Below are transverse speed of sound, maximum zone-centre phonon frequency without LO shift and bulk modulus for 9 crystals that contain magnesium. Every value is a calculated result. The calculations used SevenNet-l3i5 and were run in SevenNet.

```
crystal            transverse speed of sound (km/s)  max. phonon at Γ, no LO shift (cm⁻¹)  bulk modulus (GPa)
Mg3Cd2Te3Se2 (Cm)                               1.7                                260.83                  35
MgCd2Se2S (I-4m2)                               1.9                                281.44                  48
Mg5TeSe2S2 (Imm2)                               2.4                                333.10                  45
MgZnO2 (P3m1)                                   3.2                                508.86                 120
Mg4HfSnO8 (P2/m)                                3.6                                678.03                 131
Mg2MnZnO4 (P4mm)                                3.7                                501.74                 134
MgZnAl4O8 (Cm)                                  4.2                                745.66                 185
Mg4CdO5 (I4/mmm)                                4.2                                614.38                 151
MgSiN2 (I-42d)                                  5.6                                840.27                 176
```

In this table, a higher maximum zone-centre phonon frequency without LO shift tends to go with a higher transverse speed of sound. The tendency has exceptions. MgZnO2 and Mg2MnZnO4 are an example of an exception. Although the maximum zone-centre phonon frequency without LO shift of MgZnO2 is higher, at 508.86 cm⁻¹ against 501.74 cm⁻¹, its transverse speed of sound is lower, at 3.2 km/s against 3.7 km/s.